Listed are 11 crystals of space group Cc with their Debye temperature, maximum zone-centre phonon frequency without LO shift, shear modulus and lattice parameter c, as calculated by PET-MAD-S 1.6 in UPET.

| crystal | elastic Debye temperature (K) | max. phonon at Γ, no LO shift (cm⁻¹) | shear modulus (GPa) | c (Å) |
|---|---|---|---|---|
| Si3Ge3N8 | 764.3 | 986.85 | 116.5 | 5.77 |
| HfSi3Ge2N8 | 620.9 | 1025.82 | 94.2 | 5.92 |
| ZrTi3Si4 | 589.5 | 469.31 | 92.3 | 6.24 |
| TiWO5 | 456.5 | 977.60 | 62.5 | 5.47 |
| Si2Ge3Sn | 340.1 | 393.07 | 40.1 | 7.01 |
| Si5GeP8 | 446.9 | 526.05 | 36.2 | 7.07 |
| AlAuS3 | 277.7 | 441.99 | 27.6 | 6.80 |
| AlGaS3 | 346.5 | 496.07 | 25.3 | 7.05 |
| SrLa2P2Cl2 | 243.3 | 297.02 | 21.3 | 7.55 |
| NaHgAsS3 | 192.1 | 362.04 | 12.7 | 7.70 |
| BiSbTe3 | 105.5 | 163.85 | 7.2 | 7.96 |

A higher Debye temperature mostly goes with a higher maximum zone-centre phonon frequency without LO shift. One departure from this is found for ZrTi3Si4 compared with Si5GeP8. The Debye temperature is higher for ZrTi3Si4 (589.5 K against 446.9 K), but the maximum zone-centre phonon frequency without LO shift is lower (469.31 cm⁻¹ against 526.05 cm⁻¹). Values of the maximum zone-centre phonon frequency without LO shift range from 163.85 cm⁻¹ for BiSbTe3 to 1025.82 cm⁻¹ for HfSi3Ge2N8.

It should be kept in mind that some of these crystals are known only from calculations. Whether all of them can be made is not shown here.